Change in volume per atom, density of states near the Fermi level and distance to the site's neighbours computed for a set of point defects in crystals that contain silicon

This table records the change in volume per atom, density of states near the Fermi level and distance to the site's neighbours obtained for 8 point defects in crystals that contain silicon. All values were calculated with HSE06 in the unnamed code.

| crystal | crystal structure | defect | change in volume (%) | DOS within 0.4 eV of the Fermi level (states/eV per atom) | mean distance to neighbours (Å) |
|---|---|---|---|---|---|
| RuSi | CsCl type | Sb-doped, cell of 32 atoms | 2.506 | 0.12 | 2.59 |
| BaSi2 | CdI2 type | 11.1% Sc | -3.550 | 0.21 | 3.05 |
| NiSi | P2_13 | 12.5% Sn | 5.936 | 0.26 | 2.57 |
| YSi2 | I4_1/amd | Hf-doped, cell of 30 atoms | -1.173 | 0.33 | 3.00 |
| ZrNi2Si2 | I4/mmm | 25% Ga | 2.574 | 0.44 | 2.33 |
| Mo5Si3 | I4/mcm | 5% V | -0.657 | 0.46 | 2.48 |
| Hf3Si2 | P4/mbm | 4.17% Nb | -0.719 | 0.49 | 2.74 |
| V3Si | Pm-3n | Ga-doped, cell of 32 atoms | 0.735 | 0.80 | 2.69 |

Distance to the site's neighbours and change in volume per atom tended to move in opposite directions: where the distance to the site's neighbours was larger, the change in volume per atom was mostly smaller. One exception was Sb-doped RuSi: its distance to the site's neighbours was larger than that of Mo5Si3 with 5% V (2.59 Å against 2.48 Å), yet its change in volume per atom was larger (2.506 % against -0.657 %).